The following table contains the density, volume per atom and band gap of 8 crystals of space group R-3. None of the values are measured. They were obtained from calculations with LDA in SIESTA.

```
crystal    density (g/cm³)  volume per atom (Å³)  band gap (eV)
MgHfSe3               6.35                22.988           1.15
Ni2PtSe6              7.92                18.306           0.00
Ni5AuSn6              9.62                17.299           0.00
Ba2TaBiO6             8.26                15.285           2.47
CdTiO3                6.05                11.430           3.04
MgTiO3                4.00                 9.978           3.64
Li8NbO6               3.24                 8.360           0.00
Li8WO6                4.49                 8.266           0.00
```

Of all the entries, Li8WO6 shows the smallest volume per atom and MgHfSe3 the largest, with values of 8.266 Å³ and 22.988 Å³ respectively. Crystals with a higher density tend to have a larger volume per atom as well, although the relation is not strict. The comparison of Ni5AuSn6 with MgHfSe3 runs against this pattern. Although Ni5AuSn6 has a higher density (9.62 g/cm³ versus 6.35 g/cm³), its volume per atom of 17.299 Å³ is smaller than that of MgHfSe3 (22.988 Å³). For any crystal, density is the ratio of the mean atomic mass to the volume per atom. Expressed in u and Å³, this ratio becomes a density in g/cm³ when multiplied by 1.6605. Grouping the table shows a difference in volume per atom: a mean of 10.664 Å³ for the 5 crystals that contain oxygen, and 19.531 Å³ for the rest.